### Computed minimum direct gap, effective electron mass and formation energy for a set of crystals that contain hydrogen

Listed below are 8 crystals that contain hydrogen and their minimum direct gap, effective electron mass and formation energy, each computed in VASP with PBEsol.

```
crystal    structure  minimum direct gap (eV)  electron mass (mₑ)  formation energy (eV/atom)
Cs4NiPtH4     P4/mmm                    0.424               0.405                       -0.15
ScH3C3O6         R3m                    3.430               1.147                       -1.40
RbAuH2S2          Pm                    1.137               0.232                       -0.36
Sr2OsH6        Fm-3m                    2.414               0.726                       -0.63
Li2H2SO           Pm                    3.442               0.770                       -1.11
K2MgH4        I4/mmm                    3.716               0.449                       -0.29
CaLiSiHO4       P2_1                    5.209               0.493                       -2.58
KHS           Pmc2_1                    3.038               0.501                       -0.75
```

The effective electron masses range from 0.232 mₑ for RbAuH2S2 to 1.147 mₑ for ScH3C3O6. In general, the effective electron mass is smaller where the formation energy is higher. A counterexample is Sr2OsH6, whose formation energy (-0.63 eV/atom) is higher than that of CaLiSiHO4 (-2.58 eV/atom) but whose effective electron mass (0.726 mₑ) is larger than the value for CaLiSiHO4 (0.493 mₑ).